# Calculated lattice parameter a, density and elastic constant C12 for crystals with the half-Heusler structure

The table below lists the lattice parameter a, density and elastic constant C12 of 10 crystals with the half-Heusler structure, all calculated with PET-OMat-S in UPET 0.3.1.

| crystal | a (Å) | density (g/cm³) | C12 (GPa) |
|---|---|---|---|
| PtSiC | 5.48 | 9.48 | 201 |
| MnCoAs | 5.52 | 7.47 | 108 |
| NiMoSi | 5.59 | 6.96 | 147 |
| TiNiGe | 5.66 | 6.56 | 99 |
| PdMoSi | 5.91 | 7.41 | 149 |
| PtMoSi | 5.93 | 10.16 | 179 |
| LuNiSb | 6.26 | 9.64 | 49 |
| LiMgAl | 6.29 | 1.56 | 28 |
| LiCeBi | 6.88 | 7.26 | 28 |
| BaSrSi | 7.84 | 3.49 | 8 |

No crystal in the table exceeds PtMoSi in density, which reaches 10.16 g/cm³ there, and none falls below LiMgAl, at 1.56 g/cm³. On the whole, crystals with a higher elastic constant C12 also have a higher density, though the pattern is not without exceptions. NiMoSi does not fit this tendency: its elastic constant C12 is higher than that of LuNiSb (147 GPa against 49 GPa), yet its density is lower (6.96 g/cm³ against 9.64 g/cm³). The series NiMoSi 6.96 g/cm³, PdMoSi 7.41 g/cm³, PtMoSi 10.16 g/cm³ replaces one element by the next one down its group, and the density grows at every step.